### Density and volume per atom across crystals of three elements

The table lists the density and volume per atom of 10 crystals of three elements, calculated with PBE+D3(BJ) in VASP 6.6.1. The mean atomic mass does not come from the calculations. It follows directly from the formula.

| crystal | structure | mean atomic mass (u) | density (g/cm³) | volume per atom (Å³) |
|---|---|---|---|---|
| In2AsP | P-4m2 | 84 | 5.2 | 27.02 |
| BiSb7Te12 | R3m | 130 | 6.8 | 31.68 |
| ReWSe4 | P-6m2 | 114 | 9.7 | 19.55 |
| Li2Ag4S3 | P-3m1 | 60 | 5.8 | 17.24 |
| BiSbI6 | P312 | 137 | 5.5 | 41.42 |
| Ga2TeSe | R3m | 87 | 5.3 | 27.16 |
| LiLaBr4 | R-3m | 78 | 4.7 | 27.40 |
| GaBP2 | R3m | 36 | 3.8 | 15.60 |
| GaCuBr4 | C2/m | 75 | 5.0 | 24.85 |
| VWSe4 | P-6m2 | 92 | 7.8 | 19.57 |

BiSbI6 tops the table in volume per atom with 41.42 Å³. GaBP2 sits at the bottom with 15.60 Å³. The volume per atom and the mean atomic mass mostly increase together across the table. The trend fails for LiLaBr4 against ReWSe4: LiLaBr4 leads in volume per atom (27.40 Å³ against 19.55 Å³), but its mean atomic mass is lower (78 u against 114 u).